### Calculated longitudinal speed of sound and elastic constant C33 for crystals of three elements

For 9 crystals of three elements, the longitudinal speed of sound and elastic constant C33 given below were obtained from PBE+D3(BJ) calculations performed in VASP.

```
crystal           longitudinal speed of sound (km/s)  C33 (GPa)
ZnSiN2 (R3m)                                   7.954     369.58
Al2SbAs (P3m1)                                 5.100     129.70
Al3SbAs2 (I-4m2)                               5.366      96.52
Al3As2P (I-4m2)                                6.385     115.54
Li2MgO2 (P-3m1)                                9.298     220.18
YAlO3 (P3m1)                                   5.739      73.36
PtTeSe (P3m1)                                  3.585      76.14
Mg2AsBr (R3m)                                  3.796      32.65
MgHgS2 (P3m1)                                  3.958      90.16
```

Among the entries, the highest elastic constant C33 belongs to ZnSiN2, at 369.58 GPa, and the lowest to Mg2AsBr, at 32.65 GPa. A higher elastic constant C33 generally goes with a higher longitudinal speed of sound in this set. Comparing Al2SbAs with YAlO3 gives a counterexample. The elastic constant C33 of Al2SbAs (129.70 GPa) exceeds that of YAlO3 (73.36 GPa), while the longitudinal speed of sound of Al2SbAs (5.100 km/s) is lower than that of YAlO3 (5.739 km/s).